## Band gaps across crystals that contain gallium

The table below covers 10 crystals that contain gallium. The band gaps in it were calculated with WC, using PySCF. The structures weren't relaxed again. They had been relaxed with PBE before. Keep in mind that the mean atomic mass comes from the formula, not from the calculations.

| crystal | mean atomic mass (u) | band gap (eV) |
|---|---|---|
| ScAl2GaO6 (R3) | 26.5 | 4.0 |
| LuAl2GaO6 (R3) | 39.5 | 3.5 |
| Al6GaBN8 (P-42m) | 22.2 | 3.2 |
| GaAlN2 (P-4m2) | 31.2 | 2.6 |
| Al6GaBP8 (P-42m) | 30.6 | 1.2 |
| AlGaCu2O4 (P-3m1) | 36.0 | 1.0 |
| GaAlAs2 (P-4m2) | 61.6 | 0.8 |
| Ga2InAs2P (P3m1) | 72.5 | 0.0 |
| Ga2InSbAs2 (P3m1) | 87.6 | 0.0 |
| Ga2InAs2N (P3m1) | 69.7 | 0.0 |

Now compare mean atomic mass with band gap: crystals with a higher mean atomic mass mostly have a smaller band gap. If you compare LuAl2GaO6 with Al6GaBP8, it goes against the trend. LuAl2GaO6 has the higher mean atomic mass (39.5 u against 30.6 u), and still its band gap (3.5 eV) is larger than that of Al6GaBP8 (1.2 eV). Take the 4 crystals that contain arsenic. Their mean band gap is 0.2 eV. For the remaining crystals it's 2.6 eV. Calculations of this kind do not show whether all of these crystals can be made, and some of them exist only on paper.